For 9 crystals that contain indium, the formation energy, volume per atom and density were calculated with PBE using VASP 6.6.1, and the results are collected in the table below. The column for mean atomic mass follows from each formula alone and is independent of the calculations.

```
crystal	structure	formation energy (eV/atom)	volume per atom (Å³)	density (g/cm³)	mean atomic mass (u)
In6SbN5	Cm	0.25	18.683	6.523	73
In2Pt10TeC	Pmmm	0.01	16.684	16.494	166
In3BiAsP	Pm	-0.09	31.719	5.753	110
Ga4In4Sb7As	Pm	-0.12	32.459	5.325	104
In8Sb4As3P	P3m1	-0.14	32.602	5.288	104
In5As4P	Cm	-0.24	28.951	5.189	90
Al4In4BiAs7	Imm2	-0.27	27.517	4.905	81
AlGa2In2SbAs4	Cm	-0.27	27.140	5.002	82
LiMg2Sc3In2	P-4m2	-0.28	21.955	3.971	53
```

As a rule, though not without exceptions, the crystals with a higher density are also those with a higher formation energy. In2Pt10TeC and In6SbN5 illustrate an exception: the density of In2Pt10TeC (16.494 g/cm³) is higher than that of In6SbN5 (6.523 g/cm³), but the formation energy of In2Pt10TeC (0.01 eV/atom) is lower than that of In6SbN5 (0.25 eV/atom).